Calculated gap between filled and empty levels and substitution energy for lead-doped crystals that contain sulfur

Below are 9 lead-doped crystals that contain sulfur. For each, the gap between filled and empty levels and substitution energy were calculated with r2SCAN, using VASP 6.6.1.

```
crystal       crystal structure                             defect  gap between filled and empty levels (eV)  substitution energy (eV)
Sr2SnS4                    Ama2         Pb-doped, cell of 28 atoms                                     2.135                      1.24
ZnS                      P6_3mc         Pb-doped, cell of 32 atoms                                     1.527                      2.29
SnS2                   I4_1/amd         Pb-doped, cell of 24 atoms                                     0.733                      1.29
MnGa2S4                     I-4         Pb-doped, cell of 35 atoms                                     0.610                      1.93
Cu2ZnSnS4                   I-4         Pb-doped, cell of 32 atoms                                     0.400                      1.90
Ga2TeS2                  I4_1md         Pb-doped, cell of 30 atoms                                     0.365                      1.68
Ga2S3                        Cc         Pb-doped, cell of 30 atoms                                     0.307                      2.17
AlAgS2                     P3m1         Pb-doped, cell of 36 atoms                                     0.000                      3.35
InBi2SbTe4S2                  –  Pb-doped, sheet, cell of 20 atoms                                     0.000                      0.35
```

The substitution energy reaches its maximum for Pb-doped AlAgS2 and its minimum for Pb-doped InBi2SbTe4S2. The two values are 3.35 eV and 0.35 eV. For these crystals, the substitution energy and the gap between filled and empty levels appear to be unrelated.